The 15 crystals of space group I-4 in the table were treated with PBE in VASP 6.6.1, and their band gap, density and volume per atom are given as calculated. The column of mean atomic mass is fixed by the composition and does not depend on the calculations.

| crystal | band gap (eV) | density (g/cm³) | mean atomic mass (u) | volume per atom (Å³) |
|---|---|---|---|---|
| Si5GeN8 | 3.6 | 3.84 | 23.22 | 10.046 |
| Si9Sn | 0.6 | 2.85 | 37.15 | 21.674 |
| ScZr2TaO8 | 3.6 | 6.54 | 44.70 | 11.355 |
| Zr2HfNbO8 | 0.0 | 7.08 | 48.49 | 11.372 |
| CaTiRuPbO6 | 0.0 | 6.76 | 49.22 | 12.097 |
| Ga5AsP4 | 1.3 | 4.25 | 54.74 | 21.375 |
| ZnAl2Se4 | 2.1 | 4.16 | 62.18 | 24.847 |
| Li2ZnSnSe4 | 1.5 | 4.18 | 64.23 | 25.500 |
| K2CdSiSe4 | 2.0 | 3.55 | 66.82 | 31.227 |
| Cu2HgSiSe4 | 0.0 | 5.94 | 83.96 | 23.461 |
| ZnGa2Te4 | 1.0 | 5.37 | 102.18 | 31.599 |
| MgHfCu2Te4 | 1.0 | 5.72 | 105.04 | 30.470 |
| Hg2GeSe4 | 0.4 | 6.62 | 112.81 | 28.295 |
| HfAg2PbSe4 | 1.4 | 6.18 | 114.66 | 30.827 |
| BaCuSnTe4 | 0.0 | 5.80 | 118.57 | 33.929 |

Ordered by volume per atom, the crystals fall roughly into the same order of mean atomic mass. The trend does not hold for K2CdSiSe4 relative to Hg2GeSe4. The volume per atom is larger for K2CdSiSe4 (31.227 Å³) than for Hg2GeSe4 (28.295 Å³), while the mean atomic mass is lower for K2CdSiSe4 (66.82 u) than for Hg2GeSe4 (112.81 u).

Si9Sn and Zr2HfNbO8 also break the trend: the volume per atom of Si9Sn is larger, at 21.674 Å³ compared with 11.372 Å³, yet its mean atomic mass is lower, at 37.15 u compared with 48.49 u. With a volume per atom of 31.227 Å³, K2CdSiSe4 nearly matches HfAg2PbSe4 at 30.827 Å³, yet the mean atomic mass differs markedly, 66.82 u against 114.66 u. BaCuSnTe4 has the largest volume per atom in the table, at 33.929 Å³, and Si5GeN8 the smallest, at 10.046 Å³. The 3 crystals that contain oxygen have a mean volume per atom of 11.608 Å³, the others one of 26.104 Å³.